Crystals of space group P-42_1m: calculated volume per atom and maximum atomic spin moment

We compute the volume per atom and maximum atomic spin moment of 9 crystals of space group P-42_1m with PBE+U, using VASP 6.6.1, and collect the results in the table below. We derive the mean atomic mass from each formula, independently of the calculations.

| crystal | volume per atom (Å³) | mean atomic mass (u) | max. spin moment of an atom (μB) |
|---|---|---|---|
| K2V2CuO7 | 17.7 | 30 | 0.57 |
| La2Zn2CrO7 | 14.6 | 48 | 1.98 |
| Ca2CoGe2O7 | 14.1 | 33 | 2.69 |
| Mg2CoGe2O7 | 13.0 | 30 | 2.70 |
| Ca2Cr2GeO7 | 14.0 | 31 | 2.83 |
| K2FeAs2O7 | 17.6 | 33 | 3.73 |
| Rb2FeP2O7 | 16.9 | 33 | 3.74 |
| Na2MnCr2O7 | 15.5 | 26 | 4.51 |
| Eu2CoSi2O7 | 14.3 | 44 | 6.73 |

Across the table, the volume per atom gives no clear indication of the maximum atomic spin moment. The table spans volume per atom values between 13.0 Å³, for Mg2CoGe2O7, and 17.7 Å³, for K2V2CuO7. The maximum atomic spin moment separates K2V2CuO7 (0.57 μB) from K2FeAs2O7 (3.73 μB), even though their volume per atom nearly matches (17.7 Å³ and 17.6 Å³). For the 3 entries that contain germanium, the average volume per atom comes to 13.7 Å³, while the remaining entries average 16.1 Å³.

Calculations of this kind leave open whether each of these crystals can be synthesised. Some of them exist only as computed structures.